Computed lattice parameter a, density and band gap across crystals of space group I-4m2 that contain phosphorus

Calculations with PBEsol, carried out in CP2K, give the lattice parameter a, density and band gap of the 16 crystals of space group I-4m2 that contain phosphorus listed below.

```json
[
  {"crystal": "GaIn2Sb2P", "a (Å)": 4.396, "density (g/cm³)": 5.3, "band gap (eV)": 0.000},
  {"crystal": "Al2InAsP2", "a (Å)": 4.032, "density (g/cm³)": 3.6, "band gap (eV)": 1.461},
  {"crystal": "AlGa2P3", "a (Å)": 3.872, "density (g/cm³)": 3.5, "band gap (eV)": 1.516},
  {"crystal": "AlGa2P2N", "a (Å)": 3.660, "density (g/cm³)": 3.9, "band gap (eV)": 0.562},
  {"crystal": "SrLiGaP2", "a (Å)": 3.911, "density (g/cm³)": 3.8, "band gap (eV)": 0.719},
  {"crystal": "Ga2InAsP2", "a (Å)": 4.018, "density (g/cm³)": 4.7, "band gap (eV)": 0.513},
  {"crystal": "AlGa2AsP2", "a (Å)": 3.933, "density (g/cm³)": 3.9, "band gap (eV)": 1.211},
  {"crystal": "In5AsP2N2", "a (Å)": 3.967, "density (g/cm³)": 5.6, "band gap (eV)": 0.000},
  {"crystal": "BaNiCuP2", "a (Å)": 3.974, "density (g/cm³)": 5.8, "band gap (eV)": 0.000},
  {"crystal": "SrNiAgP2", "a (Å)": 4.151, "density (g/cm³)": 6.2, "band gap (eV)": 0.000},
  {"crystal": "Ga3SbP2", "a (Å)": 4.027, "density (g/cm³)": 4.7, "band gap (eV)": 0.306},
  {"crystal": "Ga2InSb2P", "a (Å)": 4.279, "density (g/cm³)": 5.2, "band gap (eV)": 0.000},
  {"crystal": "Al2GaP3", "a (Å)": 3.882, "density (g/cm³)": 2.9, "band gap (eV)": 1.490},
  {"crystal": "AlGa2SbP2", "a (Å)": 4.043, "density (g/cm³)": 4.2, "band gap (eV)": 0.375},
  {"crystal": "BaNiAgP2", "a (Å)": 4.126, "density (g/cm³)": 6.2, "band gap (eV)": 0.000},
  {"crystal": "GaB2PN2", "a (Å)": 2.984, "density (g/cm³)": 4.3, "band gap (eV)": 0.775}
]
```

Where the density is higher, the band gap is mostly smaller. For GaB2PN2 and AlGa2P2N the tendency does not hold. With 4.3 g/cm³, the density of GaB2PN2 is higher than the 3.9 g/cm³ of AlGa2P2N, yet its band gap, 0.775 eV, is larger than 0.562 eV. Taken on their own, the 6 crystals that contain aluminium give a mean band gap of 1.103 eV, against 0.231 eV for the rest.